The table below lists the lattice parameter a and band gap of 8 crystals of space group P6_222, all calculated with r2SCAN+D3(BJ) in the unnamed code.

| crystal | a (Å) | band gap (eV) |
|---|---|---|
| VSi2 | 4.501 | 0.00 |
| MoSi2 | 4.560 | 0.15 |
| ZnSe | 3.938 | 1.32 |
| SnO2 | 5.966 | 2.65 |
| TiO2 | 5.695 | 3.93 |
| GeO2 | 5.354 | 4.08 |
| SiO2 | 5.049 | 6.31 |
| CO2 | 4.240 | 7.12 |

Across the table, the band gap does not follow the lattice parameter a in any clear way. The lattice parameter a ranges from 3.938 Å for ZnSe up to 5.966 Å for SnO2. Averaged over the 5 crystals that contain oxygen, the lattice parameter a is 5.261 Å. For the remaining crystals it is 4.333 Å.